# The Debye temperature, formation energy and lattice parameter c of crystals of space group C2/m that contain oxygen

The table below lists the Debye temperature, formation energy and lattice parameter c of 18 crystals of space group C2/m that contain oxygen, which we calculate with PBEsol in Quantum ESPRESSO 7.5. The formula fixes the mean atomic mass, so this column does not depend on the calculations.

| crystal | elastic Debye temperature (K) | mean atomic mass (u) | formation energy (eV/atom) | c (Å) |
|---|---|---|---|---|
| Sc2Si2O7 | 683.7 | 23.46 | -3.27 | 4.70 |
| In2Si2O7 | 516.9 | 36.16 | -2.35 | 4.72 |
| Y2Si2O7 | 544.2 | 31.45 | -3.33 | 4.74 |
| NaLiAl2O4 | 861.1 | 18.49 | -2.67 | 4.94 |
| Na2GaCoO4 | 641.1 | 29.83 | -1.63 | 5.08 |
| NaLi2Co3O6 | 686.2 | 25.81 | -1.49 | 5.09 |
| Na2LiRh3O6 | 496.6 | 38.14 | -1.20 | 5.28 |
| Al2O3 | 836.2 | 20.39 | -3.08 | 5.64 |
| AlCu3Rh2O6 | 438.5 | 43.29 | -1.14 | 5.91 |
| AlGa2Cu3O6 | 517.3 | 37.76 | -1.62 | 5.93 |
| Al2InCu3O6 | 507.7 | 37.95 | -1.77 | 5.94 |
| InCu3Rh2O6 | 352.9 | 50.61 | -0.83 | 5.97 |
| ScGa2Cu3O6 | 455.1 | 39.25 | -1.70 | 5.97 |
| Y2InCu3O6 | 336.2 | 48.27 | -1.99 | 6.01 |
| YIn2Cu3O6 | 331.1 | 50.43 | -1.57 | 6.05 |
| Ba2LaNbO6 | 344.1 | 60.25 | -3.11 | 6.14 |
| MgAs2O6 | 423.9 | 30.02 | -1.45 | 6.35 |
| TiO2 | 608.9 | 26.62 | -3.16 | 6.53 |

On the whole, the mean atomic mass falls as the Debye temperature rises, with some exceptions. An exception is Al2InCu3O6: its Debye temperature of 507.7 K is higher than that of MgAs2O6 (423.9 K), while its mean atomic mass of 37.95 u is higher than that of MgAs2O6 (30.02 u). The Debye temperature ranges from 331.1 K for YIn2Cu3O6 to 861.1 K for NaLiAl2O4. The 7 crystals that contain copper have a mean Debye temperature of 419.8 K, the others a mean of 603.9 K.

Some of these crystals exist only on paper, and calculations of this kind do not show which of them can be made.